### Sommerfeld coefficient, maximum lasting d-shell moment and maximum instantaneous d-shell moment of crystals of space group Fmm2

For 8 crystals of space group Fmm2 the calculated Sommerfeld coefficient, maximum lasting d-shell moment and maximum instantaneous d-shell moment are given below. The calculations used PBEsol+DMFT and were run in w2dynamics 1.1.5 on the bands of Quantum ESPRESSO 7.5. The structures used here come from earlier relaxations with r2SCAN. The DMFT results are for the paramagnetic state at 600 K.

```
crystal,Sommerfeld coefficient γ (mJ/(K²·mol of atoms)),max. lasting moment of a d shell (μB),max. instantaneous moment of a d shell (μB)
ZrTa2MoSi2,1.275,0.148,1.78
Ta3NbSi2,1.155,0.077,1.72
Zr3MoSi2,1.625,0.129,1.79
Ru,2.176,0.100,1.60
ZrTa2NbSi2,1.591,0.102,1.74
TiTa3Si2,1.582,0.081,1.61
Ti3MoSi2,2.137,0.132,1.77
V3MoSi2,3.835,0.305,1.92
```

On the whole, the maximum instantaneous d-shell moment rises with the maximum lasting d-shell moment: where the maximum lasting d-shell moment is larger, the maximum instantaneous d-shell moment is mostly larger too. The tendency does not hold for Ru and Ta3NbSi2. Although Ru has the larger maximum lasting d-shell moment, 0.100 μB compared with 0.077 μB, its maximum instantaneous d-shell moment of 1.60 μB is smaller than the 1.72 μB of Ta3NbSi2. The maximum instantaneous d-shell moment is largest for V3MoSi2, with 1.92 μB, and smallest for Ru, with 1.60 μB.